**Maximum gap near the Fermi level and maximum atomic spin moment across point defects in crystals that contain germanium**

This table lists 14 point defects in crystals that contain germanium. For each one it gives the maximum gap near the Fermi level and maximum atomic spin moment. All values were calculated with HSEsol in VASP. We didn't relax the structures in this step. They'd been relaxed with PBE before.

| crystal | crystal structure | defect | max. gap near the Fermi level (eV) | max. spin moment of an atom (μB) |
|---|---|---|---|---|
| GeSn3O8 | Immm | Ga-doped, cell of 24 atoms | 1.7 | 0.1 |
| GeSnO4 | Cmmm | Al-doped, cell of 24 atoms | 2.0 | 0.1 |
| SiGe | P-6m2 | Mn-doped, cell of 36 atoms | 0.3 | 3.8 |
| Si2Ge3SnN8 | Pm | Ge vacancy (site 2 of 3), cell of 27 atoms | 1.0 | 0.7 |
| Si3Ge3N8 | P-6 | C-doped, cell of 28 atoms | 2.1 | 0.4 |
| Si3GeC4 | P-43m | Li-doped, cell of 32 atoms | 0.9 | 0.3 |
| Mg2GeSnO6 | R3 | Bi-doped, cell of 40 atoms | 1.6 | 0.2 |
| HfGeO4 | I4_1/a | Nb-doped, cell of 24 atoms | 2.7 | 0.9 |
| SiGeSnN4 | Pm | Al-doped, cell of 28 atoms | 1.9 | 0.3 |
| Ge2SiN4 | R3m | Si vacancy (6-fold site), cell of 27 atoms | 0.8 | 0.5 |
| Ge3N4 | P6_3/m | C-doped, cell of 28 atoms | 1.9 | 0.4 |
| GeI2 | – | I vacancy, sheet, cell of 35 atoms | 1.6 | 0.1 |
| Mg2SiGeN4 | Pc | N vacancy (site 3 of 4), cell of 31 atoms | 1.8 | 0.1 |
| SiGe2SnO8 | Cmm2 | Ge vacancy (site 1 of 2), cell of 23 atoms | 2.0 | 0.7 |

Which crystal has the largest maximum gap near the Fermi level? That's Nb-doped HfGeO4, at 2.7 eV. The smallest belongs to Mn-doped SiGe, at 0.3 eV. Compare the maximum gap near the Fermi level with the maximum atomic spin moment. There's no clear pattern in this table. There are 5 crystals here that contain oxygen. On average their maximum gap near the Fermi level is 2.0 eV, against 1.4 eV for the remaining ones.